For 9 crystals of space group P-3m1, the elastic constant C33 and Young's modulus were calculated in MACE at the MACE-MPA-0 level and are listed below.

```
crystal      C33 (GPa)  Young's modulus (GPa)
Sc5GaN6            422                 334.14
ScGa3Cu4O8         366                 117.71
CrFeP2             343                 160.17
NiCu3Pt2           270                 184.51
Co2IrSi6           261                 131.02
LaTiAl2O6          242                 149.11
Lu2O3              210                 148.81
CoCu2Pd3Sn6        149                  74.53
LaMg2Ge2            68                  64.35
```

- The highest Young's modulus in the table belongs to Sc5GaN6 (334.14 GPa), the lowest to LaMg2Ge2 (64.35 GPa).
- Young's modulus and elastic constant C33 tend to rise together here, with some exceptions.
- One exception: LaTiAl2O6 has the higher Young's modulus (149.11 GPa against 117.71 GPa for ScGa3Cu4O8), yet its elastic constant C33 (242 GPa) is lower than that of ScGa3Cu4O8 (366 GPa).